The table below lists the maximum atomic spin moment and density of states near the Fermi level of 9 point defects in crystals that contain aluminium, all calculated with r2SCAN in the unnamed plane-wave code.

```
crystal       crystal structure                                       defect  max. spin moment of an atom (μB)  DOS within 0.4 eV of the Fermi level (states/eV per atom)
TaAlCo2                 Heusler  middle pair of Ir dopants, cell of 32 atoms                              1.34                                                       0.21
Al2NiCu                      Cm                                     16.7% Fe                              1.81                                                       0.29
NbAlCo2                 Heusler          Nb-on-Co antisite, cell of 32 atoms                              1.24                                                       0.33
Mn3Al10                P6_3/mmc  middle pair of Ga dopants, cell of 26 atoms                              2.12                                                       0.39
TiAlCo2                 Heusler                   Cd-doped, cell of 32 atoms                              0.81                                                       0.40
Al7Co2Cu2Ru4                 Cm                                       25% Mo                              2.06                                                       0.46
AlNi3                Cu3Au type                   Cu-doped, cell of 32 atoms                              0.40                                                       0.61
AlFe3                     Fm-3m                                       25% Pb                              2.75                                                       0.72
AlNi7                     Fm-3m             B interstitial, cell of 33 atoms                              0.86                                                       0.88
```

Among these crystals, AlFe3 with 25% Pb has the largest maximum atomic spin moment, at 2.75 μB, while Cu-doped AlNi3 has the smallest, at 0.40 μB. The maximum atomic spin moment does not follow the density of states near the Fermi level in any recognizable way across these crystals. Averaged over the 3 crystals that contain nickel, the maximum atomic spin moment is 1.02 μB, while the remaining crystals average 1.72 μB.